For 8 crystals that contain lanthanum I calculated the band gaps with WC, running the calculations in FLEUR. The table lists the results. All structures come from an earlier relaxation with PBEsol, and I used them as they were. Unlike the other columns, the mean atomic mass needs no calculation beyond the formula.

```
crystal,band gap (eV),mean atomic mass (u)
La2Se3 (P-3m1),1.685,103
LaHg (CsCl type),0.000,170
La2O3 (P-3m1),3.773,65
LaAg (CsCl type),0.000,123
La2S3 (P-3m1),2.127,75
La4SbP3 (Pm-3m),0.000,96
La2LuYO6 (P3m1),3.319,64
LaCe2O3 (P-3m1),0.000,78
```

The band gap falls at each step along La2O3 3.773 eV, La2S3 2.127 eV, La2Se3 1.685 eV, where one element moves down its group. Most crystals with a higher mean atomic mass come out with a smaller band gap.

La2Se3 has a higher mean atomic mass than LaCe2O3 (103 u against 78 u), yet its band gap is larger (1.685 eV against 0.000 eV). For the 3 crystals that contain oxygen, the band gap averages 2.364 eV, against 0.762 eV for the remaining ones.